For each of 15 crystals of space group I4_1md that contain oxygen, the following table gives the lattice parameter c and band gap as calculated with PBEsol in the unnamed plane-wave code.

| crystal | c (Å) | band gap (eV) |
|---|---|---|
| HfSiO4 | 5.98 | 3.28 |
| ZrTiO4 | 6.19 | 2.37 |
| HfSnO4 | 6.44 | 2.23 |
| TiSnO4 | 6.17 | 1.70 |
| TiSiO4 | 5.71 | 1.57 |
| TaCrO4 | 5.96 | 0.89 |
| HfPbO4 | 6.67 | 0.73 |
| WSiO4 | 6.02 | 0.26 |
| Ti4CO | 6.07 | 0.00 |
| IrWO4 | 6.25 | 0.00 |
| IrRuO4 | 6.25 | 0.00 |
| GaIrO4 | 6.15 | 0.00 |
| InIrO4 | 6.52 | 0.00 |
| TiTaO4 | 5.98 | 0.00 |
| NiAsO4 | 5.72 | 0.00 |

A mean band gap of 2.08 eV is found for the 3 entries that contain hafnium, while the remaining entries give 0.57 eV. For these entries, knowing the band gap does not allow the lattice parameter c to be judged in any clear way.